## Calculated electron affinity, mean nearest-neighbour distance and band gap for films that contain sulfur

The table below lists the electron affinity, mean nearest-neighbour distance and band gap of 17 films that contain sulfur, calculated with r2SCAN in the unnamed plane-wave code.

```
crystal             crystal structure                     film  electron affinity (eV)  mean nearest-neighbour distance (Å)  band gap (eV)
LaSO(110)                        Cmce                   10.7 Å                     1.6                                2.220            2.2
Zn5Te3S2(11-20)                   R3m                    8.2 Å                     3.4                                2.412            2.3
YS2(010)                         C2/m                    8.5 Å                     3.0                                2.471            2.2
Ag2GeTeS2(010)                   Imm2                   17.8 Å                     4.7                                2.376            0.5
Ag2S(100)                    P4_32_12                    4.5 Å                     4.3                                2.489            0.8
SrS3(010)                        Aea2                   12.1 Å                     3.5                                2.305            1.5
Zn3Hg2SeS4(11-20)                 R3m                    5.9 Å                     4.1                                2.347            2.1
Zn4SeS3(11-20)                   P3m1                    5.7 Å                     3.2                                2.289            3.1
Cd3Hg2Se2S3(11-20)                R3m                    6.4 Å                     4.3                                2.522            1.5
ZnCd2Hg3Te3S3(010)                 Cm                    6.5 Å                     4.3                                2.520            1.3
CsCrS2(11-20)                    R-3m                    7.3 Å                     2.5                                2.612            0.6
SrSO3(010)                     P2_1/m                    7.9 Å                     1.4                                1.730            4.5
KAuS(100)                        Cmcm                    6.3 Å                     2.2                                2.598            2.5
BaSrZn2S2O2(010)                 Amm2                    3.9 Å                     2.1                                2.126            3.1
LiCu4As3S4(001)                     –  11 Å, Li at the surface                     4.2                                2.230            0.2
BaLi2GeS4(100)                  I-42m                    6.7 Å                     3.2                                2.376            3.1
GaAg2BS4(100)                     I-4                    8.2 Å                     4.0                                2.096            2.0
```

The largest electron affinity belongs to Ag2GeTeS2(010), and the smallest to SrSO3(010). The band gap mostly falls as the electron affinity rises. Zn3Hg2SeS4(11-20) and CsCrS2(11-20) go against this: Zn3Hg2SeS4(11-20) has an electron affinity of 4.1 eV and CsCrS2(11-20) one of 2.5 eV, but the band gap is 2.1 eV for Zn3Hg2SeS4(11-20) and 0.6 eV for CsCrS2(11-20), so that of Zn3Hg2SeS4(11-20) is larger. The 3 crystals that contain oxygen have a mean electron affinity of 1.7 eV, the others one of 3.6 eV.